You'll find 9 crystals of space group Pmm2 listed below together with their formation energy, density of states near the Fermi level, Fermi velocity and volume per atom, each calculated with PBE using CP2K.

\begin{tabular}{lrrrr}
\hline
crystal & formation energy (eV/atom) & DOS within 0.2 eV of the Fermi level (states/eV per atom) & mean Fermi velocity (×10⁵ m/s) & volume per atom (Å³) \\
\hline
AlBPN & -0.369 & 0.2 & 8.41 & 11.3 \\
AlBAsN & -0.218 & 0.2 & 7.97 & 12.5 \\
AlBSbN & 0.026 & 0.3 & 6.53 & 15.0 \\
TiAl3 & -0.251 & 0.7 & 4.39 & 16.2 \\
TaMoN2 & -0.787 & 0.4 & 4.37 & 10.5 \\
Li2TiTa & 0.332 & 0.7 & 3.94 & 17.3 \\
CrMoN2 & -0.368 & 0.7 & 3.35 & 9.2 \\
TiAgIrMo & -0.025 & 1.0 & 2.68 & 15.7 \\
ZrVSnC & 0.629 & 0.8 & 2.65 & 19.2 \\
\hline
\end{tabular}

- The Fermi velocity is highest for AlBPN, at 8.41 ×10⁵ m/s, and lowest for ZrVSnC, at 2.65 ×10⁵ m/s.
- Broadly, the higher the density of states near the Fermi level, the lower the Fermi velocity, though the rule is not strict.
- TiAl3 goes against this: its density of states near the Fermi level is higher than that of TaMoN2 (0.7 states/eV per atom against 0.4 states/eV per atom), yet its Fermi velocity is higher (4.39 ×10⁵ m/s against 4.37 ×10⁵ m/s).
- The 3 crystals that contain boron have a mean Fermi velocity of 7.64 ×10⁵ m/s, compared with 3.56 ×10⁵ m/s for the rest.
- The Fermi velocity decreases consistently along AlBPN 8.41 ×10⁵ m/s, AlBAsN 7.97 ×10⁵ m/s, AlBSbN 6.53 ×10⁵ m/s, in which one element is exchanged for the one below it in the same group.

Volumes from PBE are typically a bit larger than the measured values, and the densities correspondingly slightly lower. The calculations don't establish that all of these crystals can be made. Some are purely hypothetical.